The density and lattice parameter a in this table came from optB86b-vdW calculations run in VASP, one for each of the 6 crystals of space group I4/mmm that contain silicon.

```
crystal   density (g/cm³)   a (Å)
Li2SiN2             1.685  3.6807
Ca2SiO4             3.826  3.5794
Si2Sn               4.942  3.3714
ThTc2Si2            9.083  4.2258
WSi2                9.766  3.2232
Pt2Si              14.814  3.9532
```

We looked for a link between density and lattice parameter a and, for these crystals, did not find a clear one.